## Computed shear modulus, Debye temperature and Poisson's ratio across crystals of four elements

For 12 crystals of four elements, the shear modulus, Debye temperature and Poisson's ratio were calculated with SevenNet-l3i5, using SevenNet, and the results are collected in the table.

\begin{tabular}{lrrrr}
\hline
crystal & structure & shear modulus (GPa) & elastic Debye temperature (K) & Poisson's ratio \\
\hline
ZrNb3C2N2 & P-3m1 & 143 & 638 & 0.29 \\
HfNbCN & C2 & 132 & 517 & 0.28 \\
W3MoSi7Ge & Cm & 95 & 446 & 0.31 \\
Y4ZrHf3O14 & R-3m & 90 & 508 & 0.27 \\
Al2Ga2GeO8 & C2/m & 86 & 640 & 0.27 \\
ScGaCu2O4 & P-6m2 & 47 & 436 & 0.35 \\
RbKTa2O6 & C2/m & 27 & 279 & 0.32 \\
Zn4HgTeSe4 & Imm2 & 19 & 202 & 0.34 \\
CuAuSnBi & P3m1 & 16 & 145 & 0.40 \\
Na2SrCdSb2 & Pmc2\_1 & 9 & 150 & 0.35 \\
Cd2ClOF & Cmme & 7 & 151 & 0.42 \\
CsKSiF6 & F-43m & 5 & 158 & 0.36 \\
\hline
\end{tabular}

In the shear modulus column, the top value is found for ZrNb3C2N2 and the bottom value for CsKSiF6, 143 GPa and 5 GPa respectively. As a rule, where the shear modulus is higher, the Debye temperature is higher too. CuAuSnBi and CsKSiF6 go against this tendency: CuAuSnBi has the higher shear modulus (16 GPa against 5 GPa), yet its Debye temperature is lower, 145 K against 158 K.